### Crystals that contain oxygen: formation energy and band gap

For 15 crystals that contain oxygen, we calculated the formation energy and band gap with PBE, using VASP. The results are collected in the table below.

| crystal | formation energy (eV/atom) | band gap (eV) |
|---|---|---|
| BaSr3I4O2 (Cm) | −2.2399 | 3.3 |
| BaSrHfSnO6 (R-3m) | −2.8001 | 2.7 |
| BaAl2SnO6 (Imm2) | −2.3600 | 1.0 |
| CaLi4B2O6 (Pnnm) | −2.4793 | 4.8 |
| RbScHf2O6 (Amm2) | −3.1124 | 3.4 |
| La3NbO7 (Cmcm) | −3.3423 | 2.9 |
| LaY3O6 (R3) | −3.5234 | 4.3 |
| SeO3 (Pnma) | −0.1215 | 0.6 |
| MgHfO3 (Cmcm) | −3.0657 | 3.0 |
| Li2O3 (C2/m) | −0.9659 | 0.0 |
| Li6TaNbO16 (C2) | −1.4209 | 2.3 |
| Y2ZrHgO6 (P2_1/c) | −2.8089 | 2.4 |
| Zn2SnO3 (P6_3mc) | −1.2191 | 0.3 |
| NbInO4 (I-4m2) | −2.1194 | 1.9 |
| La3LuO6 (Cm) | −3.4584 | 3.9 |

In most cases, the crystal with the higher formation energy has the smaller band gap. Against the tendency, the band gap of CaLi4B2O6 is larger than that of La3NbO7 (4.8 eV against 2.9 eV), even though CaLi4B2O6 has the higher formation energy (−2.4793 eV/atom against −3.3423 eV/atom). The band gap ranges from 0.0 eV for Li2O3 to 4.8 eV for CaLi4B2O6.